Calculated band gap and electron affinity for films with (11-20) faces

Listed here are 14 films with (11-20) faces together with their band gap and electron affinity, which were obtained from LDA calculations in VASP 6.6.1. The geometries used here come from an earlier relaxation with PBE.

| crystal | crystal structure | film | band gap (eV) | electron affinity (eV) |
|---|---|---|---|---|
| Sr2H3I(11-20) | P-3m1 | 10.6 Å | 2.12 | 1.680 |
| Si2GeSn(11-20) | P3m1 | 4.1 Å, H-capped | 2.62 | 2.979 |
| Si2Ge(11-20) | P3m1 | 3.9 Å, H-capped | 2.04 | 3.161 |
| BeSe(11-20) | wurtzite | 14.6 Å | 2.97 | 3.175 |
| SiGe(11-20) | P3m1 | 7.9 Å, H-capped | 1.15 | 3.573 |
| Si3Sn(11-20) | R3m | 8.1 Å, H-capped | 1.09 | 3.721 |
| GaAlN2(11-20) | P3m1 | 9.5 Å | 2.17 | 3.947 |
| Pb2PF(11-20) | R-3m | 8.3 Å | 0.32 | 3.970 |
| Mg2AsI(11-20) | R3m | 8.8 Å | 1.19 | 4.084 |
| SiPb(11-20) | wurtzite | 4.4 Å | 0.41 | 4.524 |
| Cd3SeS2(11-20) | P3m1 | 6.4 Å | 1.51 | 4.539 |
| Al2AsP(11-20) | R3m | 9.9 Å | 0.84 | 4.824 |
| HgCdSe2(11-20) | P3m1 | 8.8 Å | 0.96 | 4.923 |
| Al3GaInAs5(11-20) | R3m | 6.2 Å | 0.35 | 5.068 |

The smallest electron affinity is found for Sr2H3I(11-20) (1.680 eV), the largest electron affinity for Al3GaInAs5(11-20) (5.068 eV). Moving to entries with a larger electron affinity, one usually finds that the band gap is smaller. This does not hold for HgCdSe2(11-20) compared with Pb2PF(11-20). With a larger electron affinity, 4.923 eV versus 3.970 eV, HgCdSe2(11-20) nonetheless has a larger band gap, 0.96 eV versus 0.32 eV.